## Record of change in volume per atom, distance to the site's neighbours and density of states near the Fermi level for silver-doped crystals

The table below lists the change in volume per atom, distance to the site's neighbours and density of states near the Fermi level of 15 silver-doped crystals, all calculated with PBEsol in VASP.

```
crystal	crystal structure	defect	change in volume (%)	mean distance to neighbours (Å)	DOS within 0.4 eV of the Fermi level (states/eV per atom)
MgCd3	P6_3/mmc	Ag-doped, cell of 24 atoms	-1.6	3.0228	0.3
Mg	hcp	Ag-doped, cell of 36 atoms	-1.6	3.0917	0.4
In	fcc	Ag-doped, cell of 27 atoms	-1.5	3.2248	0.5
Mg16ScAl12	I-43m	Ag-doped, cell of 29 atoms	-0.8	3.2462	0.4
Ni2CuAu3Sn2	Amm2	Ag-doped, cell of 32 atoms	-0.7	2.8013	0.5
CaCdAu2	Heusler	Ag-doped, cell of 32 atoms	0.1	3.0008	0.4
Zr3Ti2Si3	P6_3/mcm	Ag-doped, cell of 32 atoms	0.5	2.7621	0.6
Y3Pd4	R-3	Ag-doped, cell of 28 atoms	0.6	2.9800	0.6
PtIrSi2	P2_1/m	Ag-doped, cell of 32 atoms	0.6	2.6684	0.2
VMn	CsCl type	Ag-doped, cell of 32 atoms	1.2	2.5704	0.7
CuSe2	Pnnm	Ag-doped, cell of 24 atoms	2.2	2.6760	0.5
ZrHfTi2Si8	Pm	Ag-doped, cell of 24 atoms	2.7	2.7743	0.3
CoSi2	fluorite	Ag-doped, cell of 24 atoms	3.8	2.4975	0.3
CoNi3Si8	Cmmm	Ag-doped, cell of 24 atoms	4.5	2.4910	0.3
MnB2	P6/mmm	Ag-doped, cell of 24 atoms	5.0	2.3545	0.4
```

The 3 crystals that contain magnesium had a mean change in volume per atom of -1.3 %. The others had a mean of 1.6 %. Crystals with a larger change in volume per atom mostly had a smaller distance to the site's neighbours. One case ran the other way: Ag-doped ZrHfTi2Si8, with the larger change in volume per atom (2.7 % against 0.6 % for Ag-doped PtIrSi2), had a distance to the site's neighbours of 2.7743 Å, larger than the 2.6684 Å of Ag-doped PtIrSi2.